Listed are 10 tin-doped crystals with their substitution energy, maximum gap near the Fermi level and change in volume per atom, all computed at the r2SCAN+rVV10 level in the unnamed code.

| crystal | crystal structure | defect | substitution energy (eV) | max. gap near the Fermi level (eV) | change in volume (%) |
|---|---|---|---|---|---|
| WS2 | P6_3/mmc | Sn-doped, cell of 24 atoms | 5.34 | 0.7 | 3.31 |
| ZnS | P6_3mc | Sn-doped, cell of 32 atoms | 2.74 | 1.1 | 3.27 |
| GeO2 | P4_12_12 | Sn-doped, cell of 24 atoms | 0.98 | 3.7 | 2.99 |
| AlGa3O6 | R3 | Sn-doped, cell of 40 atoms | 3.46 | 3.6 | 2.80 |
| ZnCu2SiTe4 | I-42m | Sn-doped, cell of 32 atoms | −0.23 | 0.3 | 1.88 |
| SrTiO3 | cubic perovskite | Sn-doped, cell of 40 atoms | 5.08 | 2.3 | 1.54 |
| Sc2O3 | C2/m | Sn-doped, cell of 30 atoms | 7.16 | 3.9 | 0.96 |
| InAgO2 | R-3m | Sn-doped, cell of 28 atoms | 0.29 | 0.5 | 0.71 |
| ZrO2 | P2_1/c | Sn-doped, cell of 24 atoms | 6.08 | 3.9 | 0.20 |
| SrAgBiSe3 | P2_1/m | Sn-doped, cell of 24 atoms | 0.44 | 0.8 | −0.81 |

The 6 crystals that contain oxygen have a mean maximum gap near the Fermi level of 3.0 eV, the others one of 0.7 eV. The substitution energy mostly follows the maximum gap near the Fermi level, being higher in crystals whose maximum gap near the Fermi level is larger. Against this, Sn-doped GeO2 has a larger maximum gap near the Fermi level than Sn-doped WS2 (3.7 eV against 0.7 eV) but a lower substitution energy (0.98 eV against 5.34 eV).